This table holds band gaps for 6 crystals that contain silver. The calculations used mBJ as implemented in VASP 6.6.1. All crystal structures had been relaxed with r2SCAN before these calculations. The mean atomic mass is not a calculated result. It follows from the formula.

| crystal | structure | mean atomic mass (u) | band gap (eV) |
|---|---|---|---|
| Ag2SeO4 | Fddd | 51.24 | 2.32 |
| Mg2GaAgSe2S2 | Pmn2_1 | 56.03 | 2.97 |
| Ag4SiGeS6 | P1 | 60.38 | 1.74 |
| InAgTeSe | I2_12_12_1 | 107.32 | 0.97 |
| In2Ag2Te3Se | C2 | 113.39 | 0.92 |
| Ba2AgSb | Heusler | 126.07 | 0.48 |

The band gap and the mean atomic mass mostly run against each other: a larger band gap usually means a lower mean atomic mass. Mg2GaAgSe2S2 is an exception. Its band gap is larger than that of Ag2SeO4 (2.97 eV against 2.32 eV), but its mean atomic mass is higher (56.03 u against 51.24 u). The band gap is largest for Mg2GaAgSe2S2, with 2.97 eV, and smallest for Ba2AgSb, with 0.48 eV.